### Band gaps in crystals of space group I-4

The band gaps of 9 crystals of space group I-4 were calculated with SCAN0 in VASP 6.6.1 and are tabulated below. Structures had previously been relaxed with HSE06. The mean atomic mass follows directly from the composition and is not a result of the calculations.

```json
[
  {"crystal": "Ca2SiSnP4", "band gap (eV)": 3.0, "mean atomic mass (u)": 44},
  {"crystal": "SiSnPb2P4", "band gap (eV)": 1.1, "mean atomic mass (u)": 86},
  {"crystal": "AlGaAg2S4", "band gap (eV)": 3.6, "mean atomic mass (u)": 55},
  {"crystal": "MgCuAgSiSe4", "band gap (eV)": 2.7, "mean atomic mass (u)": 67},
  {"crystal": "Cd2SiSnP4", "band gap (eV)": 2.8, "mean atomic mass (u)": 62},
  {"crystal": "CuAgHgSiSe4", "band gap (eV)": 1.6, "mean atomic mass (u)": 89},
  {"crystal": "ZnCuAgSiSe4", "band gap (eV)": 2.3, "mean atomic mass (u)": 73},
  {"crystal": "CdCu2GeS4", "band gap (eV)": 2.7, "mean atomic mass (u)": 55},
  {"crystal": "Mg2AlAgS4", "band gap (eV)": 4.5, "mean atomic mass (u)": 39}
]
```

In most cases the band gap is smaller where the mean atomic mass is higher. Cd2SiSnP4 departs from this: its mean atomic mass is higher than that of CdCu2GeS4 (62 u against 55 u), yet its band gap is larger (2.8 eV against 2.7 eV). The band gap averages 3.6 eV among the 3 crystals that contain sulfur and 2.2 eV among the rest. Among these crystals the band gap is largest for Mg2AlAgS4 (4.5 eV) and smallest for SiSnPb2P4 (1.1 eV).